Here 18 point defects in crystals that contain oxygen are listed with maximum atomic spin moment, maximum gap near the Fermi level and change in volume per atom. These values were calculated in VASP 6.6.1 with PBEsol.

| crystal | crystal structure | defect | max. spin moment of an atom (μB) | max. gap near the Fermi level (eV) | change in volume (%) |
|---|---|---|---|---|---|
| ZnSnO3 | C2/m | 8.33% N | 0.53 | 0.311 | 0.9 |
| GaInO3 | R32 | 8.33% N | 0.46 | 0.688 | 0.9 |
| MgZnO2 | Pmmm | Cu-doped, cell of 48 atoms | 0.55 | 0.771 | 0.1 |
| AlGaO3 | Cm | 8.33% P | 0.30 | 0.801 | 8.4 |
| LiBiO3 | R3c | Hf-doped, cell of 40 atoms | 0.08 | 0.903 | −0.4 |
| Li3TaO4 | C2/c | P-doped, cell of 32 atoms | 0.32 | 1.510 | 8.0 |
| GeO2 | P3_221 | 11.1% Bi | 0.19 | 1.911 | 5.1 |
| Li4GeO4 | Cmcm | Sb-doped, cell of 36 atoms | 0.20 | 2.143 | 3.0 |
| SiGe2SnO8 | C2 | Ga-doped, cell of 24 atoms | 0.36 | 2.337 | −2.2 |
| Li3PO4 | Pmn2_1 | 8.33% Mn | 3.69 | 2.630 | 2.5 |
| MgO | rock salt | As-doped, cell of 32 atoms | 0.32 | 2.658 | 8.5 |
| MgTiB2O6 | R-3 | Sc-doped, cell of 40 atoms | 0.06 | 2.811 | 1.9 |
| Mg2GeO4 | spinel | B-doped, cell of 56 atoms | 0.17 | 2.950 | −1.8 |
| LaYO3 | P-3m1 | 16.7% N | 0.46 | 3.354 | 1.3 |
| K2CdSe2O6 | R-3m | Al-doped, cell of 44 atoms | 0.22 | 3.450 | 0.1 |
| HfO2 | P2_1/c | 12.5% F | 0.21 | 3.477 | 3.1 |
| ZrHfO4 | Pc | La-doped, cell of 24 atoms | 0.17 | 3.878 | 4.9 |
| SiO2 | P2_12_12_1 | Ga-doped, cell of 24 atoms | 0.12 | 5.170 | 5.1 |

The change in volume per atom ranges from −2.2 % for Ga-doped SiGe2SnO8 to 8.5 % for As-doped MgO. No clear link between the change in volume per atom and the maximum gap near the Fermi level appears in these data.